The band gap and surface energy of 8 films with (110) faces that contain tellurium are given in the table below. None of these values is measured: each was calculated with LDA in GPAW 26.7.0.

```
crystal	crystal structure	film	band gap (eV)	surface energy (J/m²)
Cr3Te(110)	Fm-3m	4.2 Å	0.00	1.2
CeTe(110)	CsCl type	5.3 Å	0.00	0.7
Sb4Te5Se(110)	C2/m	10.7 Å	0.00	0.5
PbTe(110)	rock salt	18.1 Å	0.54	0.4
AlAgTe2(110)	I-42d	11.0 Å	1.36	0.4
AgInTe2(110)	I-42d	9.0 Å	1.01	0.4
SnPb2TeSe2(110)	I4/mmm	9.2 Å	0.20	0.4
CdTe(110)	zinc blende	13.6 Å	1.15	0.4
```

In most cases a larger band gap goes with a lower surface energy.